Exercise: electron affinity, ionisation energy and minimum direct gap of films that contain silicon

This exercise uses calculated data for 9 films that contain silicon. The table gives electron affinity, ionisation energy and minimum direct gap, obtained with HSE06 in the unnamed plane-wave code. The geometries used here come from an earlier relaxation with r2SCAN.

```
crystal           crystal structure             film  electron affinity (eV)  ionisation energy (eV)  minimum direct gap (eV)
ThHfSi2O8(100)                I-4m2            3.4 Å                    2.82                    8.02                    5.308
Si2GeSn(11-20)                  R3m  6.2 Å, H-capped                    2.98                    5.09                    2.112
Zr2TaSiC4(11-20)               P3m1            6.8 Å                    3.06                    3.51                    0.463
BaSrSi4(110)                 C222_1           20.0 Å                    3.15                    3.43                    0.398
Cu2SiTe3(100)                  Imm2            4.2 Å                    3.71                    5.22                    1.511
Si6GeC(11-20)                   R3m            3.7 Å                    4.31                    5.39                    1.297
CuSiAsS(11-20)                  R3m            7.5 Å                    4.54                    5.79                    1.528
Si5C3(11-20)                   P3m1            6.3 Å                    4.62                    4.80                    0.270
MgGa2SiN4(100)                I-42m            9.1 Å                    5.60                    6.59                    0.989
```

- Look at the column for the minimum direct gap. Its largest entry, 5.308 eV, is that of ThHfSi2O8(100). Its smallest entry, 0.270 eV, is that of Si5C3(11-20).
- A tendency appears when we sort by the ionisation energy. As the ionisation energy becomes higher, the minimum direct gap mostly becomes larger.
- An exception to the trend: MgGa2SiN4(100) has a higher ionisation energy than Si2GeSn(11-20) (6.59 eV against 5.09 eV), but a smaller minimum direct gap (0.989 eV against 2.112 eV).